Listed below are 16 crystals that contain manganese with their net spin moments per atom. These are calculated values, obtained with r2SCAN in VASP. The crystal structures had been relaxed beforehand with PBEsol. The column for mean atomic mass requires no calculation, since it follows from the formula.

\begin{tabular}{lrr}
\hline
crystal & mean atomic mass (u) & net moment per atom (μB) \\
\hline
Mn2TeSe (P-4m2) & 79.11 & 2.500 \\
MnFeNi (I4mm) & 56.49 & 2.152 \\
MnFe3 (P2/m) & 55.62 & 1.934 \\
Mn3Fe6SiGe2 (Immm) & 56.10 & 1.359 \\
MnFeNi5Pt (Pmm2) & 74.92 & 1.335 \\
MnCoNi5Pt (Pmmm) & 75.30 & 1.189 \\
Mn5CoSn6 (Immm) & 87.16 & 1.092 \\
MnCo2NiPd12 (I4/mmm) & 94.28 & 0.803 \\
SrMnSi (P4/nmm) & 56.88 & 0.773 \\
Li2MnO3 (C2/m) & 19.47 & 0.500 \\
Ca2ScMnBi4 (P-4m2) & 127.00 & 0.486 \\
Ca2HfMnBi4 (P-4m2) & 143.69 & 0.361 \\
MnTl4SnF12 (R-3m) & 67.73 & 0.167 \\
MnIn2O4 (spinel) & 49.80 & 0.000 \\
MnFeNi2 (P4/mmm) & 57.04 & 0.000 \\
Mg2MnSe3 (Immm) & 56.74 & 0.000 \\
\hline
\end{tabular}

Across these crystals, the mean atomic mass and the net spin moment per atom vary without any clear relation to each other.